Computed product of resistivity and mean free path and Debye temperature of crystals that contain platinum

We calculated product of resistivity and mean free path and Debye temperature for 7 crystals that contain platinum. The method was PBEsol. The program was the unnamed code. The results are listed below.

| crystal | resistivity × mean free path (×10⁻¹⁶ Ω m²) | elastic Debye temperature (K) |
|---|---|---|
| Ag2PtIr (P4/mmm) | 6.357 | 237.59 |
| NiCu2Pt (P4/mmm) | 6.563 | 337.67 |
| TiNbPtRu (P4mm) | 18.343 | 350.20 |
| CuPtIrRu (P3m1) | 6.045 | 357.70 |
| NbPtIrRu (P4mm) | 9.404 | 366.89 |
| PtRuW2 (Pmm2) | 8.333 | 405.11 |
| PtRhRu2 (P4mm) | 4.560 | 478.51 |

The Debye temperature ranges from 237.59 K for Ag2PtIr to 478.51 K for PtRhRu2. The products of resistivity and mean free path and the Debye temperatures in this table are not clearly related. The 3 crystals that contain iridium have a mean Debye temperature of 320.73 K. The others have a mean of 392.87 K. Not every crystal listed here is known to be synthesizable. Some are hypothetical.